## Calculated minimum direct gap and formation energy for crystals of space group P2_1/m

The table below lists minimum direct gap and formation energy for 8 crystals of space group P2_1/m, calculated with vdW-DF-cx in SIESTA 5.4.2. The mean atomic mass column comes from the formulas, not from the calculations.

```
crystal  minimum direct gap (eV)  mean atomic mass (u)  formation energy (eV/atom)
Ge2SeS                      1.07                 64.07                       −0.36
Na2NiO2                     0.84                 27.33                       −1.27
ZnSnO2                      1.79                 54.02                       −1.33
MgSnO2                      2.35                 43.75                       −1.92
MoO3                        2.47                 35.99                       −2.01
TaVO5                       1.71                 44.56                       −2.73
TaNbO5                      2.69                 50.55                       −2.90
Y2O3                        2.72                 45.16                       −3.88
```

Of all entries, Ge2SeS shows the highest formation energy (−0.36 eV/atom) and Y2O3 the lowest (−3.88 eV/atom). In most pairs of crystals, the one with the higher formation energy has the smaller minimum direct gap. Compare MgSnO2 and TaVO5: formation energy −1.92 eV/atom and −2.73 eV/atom, minimum direct gap 2.35 eV and 1.71 eV. Here the crystal with the higher formation energy has the larger minimum direct gap, against the trend.